For 6 crystals of space group Pmc2_1 that contain tellurium, the lattice parameter c, lattice parameter b, band gap and mean nearest-neighbour distance listed here were obtained from calculations with rev-vdW-DF2, carried out in CP2K.

| crystal | c (Å) | b (Å) | band gap (eV) | mean nearest-neighbour distance (Å) |
|---|---|---|---|---|
| LiTeH | 9.01 | 4.505 | 1.888 | 2.066 |
| WMoTe3S | 14.19 | 6.022 | 0.668 | 2.595 |
| Sn2TeSe | 12.20 | 4.697 | 0.507 | 2.868 |
| Ge2TeSe | 11.56 | 4.506 | 0.499 | 2.657 |
| Pb2TeSe | 13.03 | 4.557 | 0.467 | 3.069 |
| GeSnTe2 | 12.18 | 4.736 | 0.227 | 2.871 |

The largest mean nearest-neighbour distance in the table belongs to Pb2TeSe (3.069 Å). The smallest is that of LiTeH (2.066 Å). Crystals with a larger band gap tend, on the whole, to have a smaller mean nearest-neighbour distance.

Compare Sn2TeSe and Ge2TeSe: the band gap is larger for Sn2TeSe (0.507 eV against 0.499 eV), whereas the mean nearest-neighbour distance of Sn2TeSe is larger (2.868 Å against 2.657 Å). This does not follow the tendency. Down one group of the periodic table, with all other elements unchanged, the mean nearest-neighbour distance rises steadily: Ge2TeSe 2.657 Å, Sn2TeSe 2.868 Å, Pb2TeSe 3.069 Å.